# Calculated volume per atom and density of crystals with the antifluorite structure

For a first look at crystals with the antifluorite structure, the table shows the volume per atom and density of 6 of them, as calculated with r2SCAN in VASP. The mean atomic mass is worked out from the formula, not from the calculations.

| crystal | volume per atom (Å³) | mean atomic mass (u) | density (g/cm³) |
|---|---|---|---|
| Pb2S | 30.07 | 148.82 | 8.2 |
| In2Au | 23.80 | 142.20 | 9.9 |
| Ta2In | 21.98 | 158.91 | 12.0 |
| Si2Ge | 18.93 | 42.93 | 3.8 |
| Li2Se | 17.81 | 30.95 | 2.9 |
| O2F | 9.76 | 17.00 | 2.9 |

The volume per atom runs from 9.76 Å³ for O2F up to 30.07 Å³ for Pb2S. There is a tendency here: a higher mean atomic mass usually goes along with a larger volume per atom. The trend is not followed by Ta2In and Pb2S. The mean atomic mass of Ta2In is higher (158.91 u, against 148.82 u for Pb2S), while the volume per atom of Ta2In, at 21.98 Å³, is smaller than the 30.07 Å³ of Pb2S.